We calculate the degrees of spin polarisation near the Fermi level of 9 crystals of space group P3m1 that contain nitrogen with r2SCAN, running VASP, and collect the results in this table. We take the crystal structures from relaxations carried out with PBEsol. The mean atomic mass does not come from the calculations. It follows directly from the formula. These results describe crystals that may or may not be made in practice, and some of them exist only on paper.

```
crystal   mean atomic mass (u)  degree of spin polarisation (%)
MnSnBiN                     99                             6.49
CrW3MoN5                    77                            35.11
TaCrN2                      65                             3.85
HfNbCrN3                    61                             8.76
Co2BrN                      53                            82.68
VMoN2                       44                            47.33
NbCrN2                      43                             2.27
Co2NCl                      42                             5.22
TiNbCrN3                    39                            13.21
```

We see no clear link between the degree of spin polarisation near the Fermi level and the mean atomic mass across this table. At 82.68 %, the degree of spin polarisation near the Fermi level of Co2BrN is the highest in the table. NbCrN2 sits at the other end with 2.27 %.